## Maximum gap near the Fermi level and change in volume per atom of point defects in crystals that contain aluminium

The maximum gap near the Fermi level and change in volume per atom in this table come from r2SCAN calculations in VASP 6.6.1 and cover 8 point defects in crystals that contain aluminium.

| crystal | crystal structure | defect | max. gap near the Fermi level (eV) | change in volume (%) |
|---|---|---|---|---|
| Al4GaSb5 | Imm2 | Ge-doped, cell of 30 atoms | 1.3 | -1.472 |
| Al3InSb3As | R3m | 8.33% Se | 0.4 | -0.622 |
| AlGa2AsP2 | P3m1 | S-doped, cell of 24 atoms | 1.3 | 0.794 |
| LaY2AlO6 | R3 | 8.33% N | 2.5 | 0.835 |
| LiZrAlPd | F-43m | Mg-doped, cell of 32 atoms | 0.6 | 1.305 |
| BaLaAlS4 | P2_1/m | Sn-doped, cell of 28 atoms | 1.4 | 2.559 |
| Al5GaN6 | P31m | Si-doped, cell of 36 atoms | 1.9 | 4.911 |
| Al2O3 | C2/m | Pb-doped, cell of 30 atoms | 3.1 | 6.315 |

- Sorting by change in volume per atom puts the crystals roughly, but not exactly, in order of rising maximum gap near the Fermi level.
- One case against the trend: for Sn-doped BaLaAlS4 the change in volume per atom is 2.559 % and the maximum gap near the Fermi level is 1.4 eV, for LaY2AlO6 with 8.33% N the change in volume per atom is 0.835 % and the maximum gap near the Fermi level is 2.5 eV. The larger change in volume per atom here comes with the smaller maximum gap near the Fermi level.
- Maximum gap near the Fermi level ranges from 0.4 eV for Al3InSb3As with 8.33% Se up to 3.1 eV for Pb-doped Al2O3.